Calculated data: volume per atom, density and band gap of 10 crystals that contain calcium. Method: r2SCAN+rVV10. Program: VASP. Unlike the other columns, the mean atomic mass is derived from the formula.

```
crystal        structure  volume per atom (Å³)  density (g/cm³)  band gap (eV)  mean atomic mass (u)
Ca3H2I4           I4/mmm                 38.14              3.0            2.7                    70
CaSe           rock salt                 25.93              3.8            2.5                    60
Ba3CaRu2O9         P-3m1                 13.69              6.5            0.0                    53
Ca3GeN             Pm-3m                 21.94              3.1            0.0                    41
CaSnO3               R-3                 13.30              5.2            3.8                    41
CaGa2C2             P2/m                 14.54              4.6            0.0                    41
Ba2SrCaTi4O12       I4mm                 12.20              5.3            2.3                    39
CaS            rock salt                 22.90              2.6            2.8                    36
CaO            rock salt                 13.78              3.4            4.2                    28
CaC2              I4/mmm                 15.79              2.2            1.6                    21
```

Ca3H2I4 has the largest volume per atom in the table, 38.14 Å³. Ba2SrCaTi4O12 has the smallest volume per atom, 12.20 Å³. The volume per atom mostly runs against the density. A higher density tends to mean a smaller volume per atom.

An example that breaks the trend is CaSe, whose density of 3.8 g/cm³ is higher than the 2.2 g/cm³ of CaC2, but whose volume per atom of 25.93 Å³ is larger than the 15.79 Å³ of CaC2. CaSe: more volume per atom than CaC2, yet denser. Cause: mean atomic mass 60 u against 21 u. The mean volume per atom is 13.24 Å³ over the 4 crystals that contain oxygen. Over the others it is 23.21 Å³. For CaO 13.78 Å³, CaS 22.90 Å³, CaSe 25.93 Å³, only one element differs, going down its group. Each step raises the volume per atom.